We calculated the Debye temperature, Poisson's ratio and maximum zone-centre phonon frequency without LO shift of 14 crystals that contain ruthenium. The method was SevenNet-0. The calculations ran in SevenNet 0.13.0. The mean atomic mass was not calculated. It is taken from the formula. Calculations of this kind do not show whether all of these crystals can be made. Some of them exist only on paper.

| crystal | structure | elastic Debye temperature (K) | mean atomic mass (u) | Poisson's ratio | max. phonon at Γ, no LO shift (cm⁻¹) |
|---|---|---|---|---|---|
| CoIr3Ru2 | Amm2 | 264.84 | 139.6 | 0.4078 | 194.7 |
| NiPtIrRu | Pmmm | 292.52 | 136.8 | 0.3828 | 193.3 |
| YRuBi | half-Heusler | 195.19 | 133.0 | 0.3606 | 136.4 |
| TaCo2Ru | P4/mmm | 314.58 | 100.0 | 0.3760 | 198.1 |
| Al2RuMo5 | P-4m2 | 400.54 | 79.3 | 0.3575 | 295.7 |
| NbCo2Ru | P4/mmm | 339.58 | 78.0 | 0.3844 | 198.8 |
| CoNiRu | Cm | 356.95 | 72.9 | 0.3791 | 288.7 |
| Al2CoRu | P4/mmm | 406.13 | 53.5 | 0.3689 | 359.2 |
| Al6Co2NiRu3 | P-3m1 | 393.95 | 53.5 | 0.3780 | 312.2 |
| Ba2TiRuO6 | Fm-3m | 467.12 | 52.0 | 0.2943 | 670.4 |
| NbRuO4 | P2_1/c | 477.40 | 43.0 | 0.3716 | 600.8 |
| Nb3RuO8 | R-3 | 481.10 | 42.3 | 0.3669 | 516.4 |
| Ca2ZrRuO6 | C2/m | 502.64 | 36.8 | 0.3298 | 721.2 |
| Ca2TiRuO6 | Fm-3m | 564.66 | 32.5 | 0.3248 | 823.6 |

- The maximum zone-centre phonon frequency without LO shift and the Poisson's ratio tend to move in opposite directions. There may be exceptions.
- An exception is CoNiRu. Its maximum zone-centre phonon frequency without LO shift of 288.7 cm⁻¹ is higher than the 136.4 cm⁻¹ of YRuBi. Its Poisson's ratio of 0.3791 is higher than the 0.3606 of YRuBi.
- Group the crystals by whether they contain oxygen. There are 5 that do, with a mean Poisson's ratio of 0.3375. The others have a mean Poisson's ratio of 0.3772.